Computed densities of states near the Fermi level for crystals that contain germanium

For 11 crystals that contain germanium we calculated the densities of states near the Fermi level with MS2, using VASP. The results are collected in the table below. The structures were not relaxed in this step but had already been optimised with PBE. The mean atomic mass is not a calculated quantity but follows directly from the chemical formula. It should be borne in mind that some of these crystals are purely hypothetical, and calculations of this type do not reveal which of them can be made.

```
crystal             DOS within 0.2 eV of the Fermi level (states/eV per atom)  mean atomic mass (u)
CaHfRu4Ge4 (C2/m)                                                        0.49                    91
CoRuSiGe (P4mm)                                                          0.50                    65
Si2Ge3C3 (Amm2)                                                          0.24                    39
Si3Ge3Pb2C2 (Imm2)                                                       0.27                    74
CoPtSiGe (Pmm2)                                                          0.24                    89
Pt2SiGe (Pmc2_1)                                                         0.24                   123
VGeO4 (Cmmm)                                                             0.22                    31
Ni3Cu2AgGe2 (Pmm2)                                                       0.68                    70
ScTaGe2Pb2 (C2)                                                          0.45                   131
GeSnTe2O2 (Cmmm)                                                         0.29                    80
GeSnSe2O2 (Cmmm)                                                         0.40                    64
```

Values of the density of states near the Fermi level range from 0.22 states/eV per atom for VGeO4 to 0.68 states/eV per atom for Ni3Cu2AgGe2. We find no evident correlation between the mean atomic mass and the density of states near the Fermi level across these crystals.